Computed work function and density of states near the Fermi level of sheets that contain titanium

Listed here are 14 sheets that contain titanium together with their work function and density of states near the Fermi level, each obtained from an LDA calculation in GPAW. Structural relaxation was done separately, with PBE+D3(BJ), prior to the calculations reported here.

```
crystal             form  work function (eV)  DOS within 0.2 eV of the Fermi level (states/eV per atom)
TiBr3       single layer               4.969                                                      0.758
TiVTe4      single layer               4.874                                                      0.655
ZrTiBr2         3 layers               4.324                                                      0.604
TiTaTe2S2       2 layers               4.922                                                      0.590
TiMoSe4         3 layers               5.880                                                      0.580
TiTe2           5 layers               5.034                                                      0.478
TiWSe2S2        2 layers               5.983                                                      0.451
ZrTi2SnTe8  single layer               5.116                                                      0.429
TiSe2           3 layers               5.637                                                      0.299
TiSeS           2 layers               5.817                                                      0.253
TiPBr           2 layers               5.620                                                      0.199
TiS2            5 layers               6.100                                                      0.197
ZrTiSnSe6       2 layers               5.776                                                      0.187
TiSnSe2S2   single layer               6.115                                                      0.177
```

Of the crystals in the table, TiBr3 has the highest density of states near the Fermi level, at 0.758 states/eV per atom, and TiSnSe2S2 has the lowest, at 0.177 states/eV per atom. Crystals with a larger work function tend to have a lower density of states near the Fermi level, though the trend is not strict. Not every pair follows it, however. For TiMoSe4 the work function is 5.880 eV and for TiPBr it is 5.620 eV, so TiMoSe4 has the larger work function, but its density of states near the Fermi level of 0.580 states/eV per atom is higher than the 0.199 states/eV per atom found for TiPBr. Although TiMoSe4 and TiSeS are almost equal in work function (5.880 eV and 5.817 eV), they differ markedly in density of states near the Fermi level (0.580 states/eV per atom and 0.253 states/eV per atom). Taking only the 3 crystals that contain tin, the density of states near the Fermi level averages 0.264 states/eV per atom, whereas the others average 0.460 states/eV per atom.